Tabulated are calculated shear modulus and density (MACE-MPA-0, MACE) for 7 crystals of space group P4/mmm.

| crystal | shear modulus (GPa) | density (g/cm³) |
|---|---|---|
| CsGeI2Br | 11.5 | 4.3 |
| Ba3ZnP2Te | 17.4 | 4.3 |
| Y3Zn2Pd | 31.9 | 6.2 |
| Fe9NiPd2 | 59.5 | 8.5 |
| NaLaSn2O6 | 75.1 | 6.1 |
| Al4NiPtRu2 | 96.3 | 8.7 |
| HfRu2Ge | 98.2 | 12.3 |

Y3Zn2Pd and NaLaSn2O6 match closely in density, at 6.2 g/cm³ and 6.1 g/cm³, yet their shear moduli are 31.9 GPa and 75.1 GPa. Where the density is higher, the shear modulus is usually higher too. Y3Zn2Pd and NaLaSn2O6 run against this trend. The density of Y3Zn2Pd is higher (6.2 g/cm³ against 6.1 g/cm³), but its shear modulus is lower (31.9 GPa against 75.1 GPa).